We consider 9 crystals of space group P4/mmm. Their band gaps were computed in ABINIT 10.8.3 at the PBE level and are listed below. Each structure had first been relaxed with a different method, LDA. The mean atomic mass is not a result of the calculations. It follows directly from the formula.

| crystal | band gap (eV) | mean atomic mass (u) |
|---|---|---|
| Cd2SeS | 0.000 | 84 |
| Ta3Mo | 0.000 | 160 |
| Sn2SeS | 0.000 | 87 |
| CsPbIBr2 | 1.118 | 125 |
| CsPbBr2Cl | 1.355 | 107 |
| NaTaSO2 | 1.454 | 54 |
| LuAl2BiO6 | 2.600 | 53 |
| LaAl2BiO6 | 3.145 | 50 |
| Sr2HfSnO6 | 3.957 | 57 |

The mean band gap is 2.789 eV among the 4 crystals that contain oxygen. It is 0.495 eV among all other entries. Crystals with a larger band gap tend to have a lower mean atomic mass. The rule is not strict. Not every pair follows this. CsPbIBr2 has a band gap of 1.118 eV, and Cd2SeS one of 0.000 eV. The mean atomic mass of CsPbIBr2 is higher, however, at 125 u compared with 84 u.